Computed density of states near the Fermi level and distance to the site's neighbours of point defects in crystals that contain tin

The values of density of states near the Fermi level and distance to the site's neighbours in the table come from rev-vdW-DF2 calculations in VASP 6.6.1 on 15 point defects in crystals that contain tin.

```
crystal	crystal structure	defect	DOS within 0.4 eV of the Fermi level (states/eV per atom)	mean distance to neighbours (Å)
VSnSe4	P2/m	25% Br	0.544	2.8790
Pt2SnSe6	P-3m1	16.7% Sb	0.372	3.1710
MoSnSe4	P-6m2	Sb-doped, cell of 24 atoms	0.360	2.7870
Ti2SnS6	P-31m	Bi-doped, cell of 27 atoms	0.342	2.6974
PtSnSe4	P-3m1	W-doped, cell of 24 atoms	0.336	2.5419
PtSiSnC	R3m	25% As	0.250	2.0729
GeSnPbC	R3m	14.3% Ga	0.241	2.6286
Sn	diamond	6.25% Al	0.207	2.7088
Cd2Sn2Se3S	Pm	25% Ga	0.188	2.8688
GeSn3C2	P3m1	25% B	0.179	2.2723
Si2Ge5Sn	P3m1	As-doped, cell of 32 atoms	0.172	2.5414
WSnO5	Pmma	5% H	0.160	2.0414
CuSn3O4	P4mm	8.33% Al	0.116	1.8351
Si3Ge5Sn3C	P3m1	6.67% Al	0.103	2.5013
SnO	P4/nmm	Cd-doped, cell of 32 atoms	0.057	2.3272
```

Where the density of states near the Fermi level is higher, the distance to the site's neighbours is usually larger too. W-doped PtSnSe4 and Cd2Sn2Se3S with 25% Ga run against this tendency: W-doped PtSnSe4 has the higher density of states near the Fermi level of the two (0.336 states/eV per atom against 0.188 states/eV per atom), yet its distance to the site's neighbours, 2.5419 Å, is smaller than that of Cd2Sn2Se3S with 25% Ga, 2.8688 Å. PtSiSnC with 25% As and As-doped Si2Ge5Sn likewise break the pattern. PtSiSnC with 25% As shows the higher density of states near the Fermi level, 0.250 states/eV per atom compared with 0.172 states/eV per atom, but its distance to the site's neighbours is smaller, at 2.0729 Å compared with 2.5414 Å for As-doped Si2Ge5Sn. VSnSe4 with 25% Br shows the highest density of states near the Fermi level in the table (0.544 states/eV per atom), while Cd-doped SnO shows the lowest (0.057 states/eV per atom).